The table lists gap between filled and empty levels, distance to the site's neighbours and change in volume per atom for 7 gallium-doped crystals, calculated with PBEsol in VASP.

| crystal | crystal structure | defect | gap between filled and empty levels (eV) | mean distance to neighbours (Å) | change in volume (%) |
|---|---|---|---|---|---|
| GeSnO4 | P-42_1m | Ga-doped, cell of 24 atoms | 0.00 | 1.991 | −1.9 |
| BaZrO3 | cubic perovskite | Ga-doped, cell of 40 atoms | 0.00 | 2.058 | −1.4 |
| SiGeO4 | Cmmm | Ga-doped, +1% biaxial strain in the (001) plane, cell of 24 atoms | 0.00 | 1.940 | 2.0 |
| AlIn2P3 | I-4m2 | Ga-doped, cell of 30 atoms | 1.34 | 2.374 | −1.5 |
| Zn2Al3InO8 | Cm | Ga-doped, cell of 28 atoms | 1.98 | 1.913 | 1.2 |
| ScInO3 | R3c | Ga-doped, cell of 40 atoms | 2.90 | 2.061 | −1.5 |
| Al2O3 | R-3c | Ga-doped, cell of 40 atoms | 5.64 | 1.982 | 0.8 |

Gap between filled and empty levels and change in volume per atom show no clear relation in this table. The mean gap between filled and empty levels is 2.99 eV among the 3 crystals that contain aluminium and 0.72 eV among the others.